# Density and minimum direct gap of crystals of space group R-3

Below are calculated values of density and minimum direct gap for 13 crystals of space group R-3. The calculations used PBE in Quantum ESPRESSO.

| crystal | density (g/cm³) | minimum direct gap (eV) |
|---|---|---|
| MgCdC2O6 | 3.97 | 4.35 |
| CaSnB2O6 | 4.05 | 4.03 |
| TlAsF6 | 4.22 | 4.51 |
| MgSnB2O6 | 4.37 | 3.68 |
| SrSnB2O6 | 4.39 | 4.09 |
| LiBiF6 | 4.51 | 2.70 |
| TiMnO3 | 4.56 | 1.45 |
| BaSnB2O6 | 4.68 | 3.86 |
| TiVO3 | 4.74 | 0.49 |
| Al3InO6 | 4.95 | 3.68 |
| Na2TaNbO6 | 5.66 | 2.30 |
| MoPbH2O6 | 6.87 | 1.09 |
| La2GaInO6 | 6.97 | 3.21 |

- In this table, the minimum direct gap tends to be smaller where the density is higher.
- La2GaInO6 and TiVO3 do not fit the tendency. The density is 6.97 g/cm³ for La2GaInO6 and 4.74 g/cm³ for TiVO3. The minimum direct gap is 3.21 eV for La2GaInO6 and 0.49 eV for TiVO3, so the minimum direct gap of La2GaInO6 is larger.
- Al3InO6 and TiMnO3 form a further exception. Al3InO6 has the higher density, 4.95 g/cm³ against 4.56 g/cm³, yet its minimum direct gap is larger, 3.68 eV against 1.45 eV.
- The minimum direct gap is largest for TlAsF6, with 4.51 eV. It is smallest for TiVO3, with 0.49 eV.

PBE tends to overestimate volumes slightly. The calculated densities are correspondingly slightly too low. The calculations say nothing about whether these crystals can be made. Some have only been computed.